For 16 crystals of two elements I ran revPBE+D4 calculations in VASP. The table shows the resulting volume per atom and density. The mean atomic mass isn't a calculated result. It follows directly from the formula.

```
crystal              mean atomic mass (u)  volume per atom (Å³)  density (g/cm³)
TlBi2 (P6/mmm)                     207.45                  31.0             11.1
Au2Pb (cubic Laves)                200.38                  21.3             15.6
AuW (zinc blende)                  190.41                  23.9             13.2
BiTe (R-3m)                        168.29                  31.6              8.8
InPd (CsCl type)                   110.62                  17.4             10.5
SnO (P4/nmm)                        67.35                  17.1              6.5
HfB2 (P6/mmm)                       66.70                   9.6             11.5
SnO2 (rutile)                       50.24                  12.3              6.8
ZnS (wurtzite)                      48.72                  19.3              4.2
Ni2Si (P6_3/mmc)                    48.49                  10.5              7.6
AlNi (CsCl type)                    42.84                  11.6              6.1
NiSi2 (fluorite)                    38.29                  12.8              5.0
ZrB2 (P6/mmm)                       37.61                   9.9              6.3
NiO (rock salt)                     37.35                   9.2              6.8
TiB2 (P6/mmm)                       23.16                   8.2              4.7
BN (R3m)                            12.41                   8.2              2.5
```

In general, the volume per atom and the mean atomic mass go up together here. Where the volume per atom is larger, the mean atomic mass tends to be higher too. It doesn't hold for every pair. For NiSi2 I get a volume per atom of 12.8 Å³ and a mean atomic mass of 38.29 u, for HfB2 a volume per atom of 9.6 Å³ and a mean atomic mass of 66.70 u, so NiSi2 has the larger volume per atom but its mean atomic mass is lower.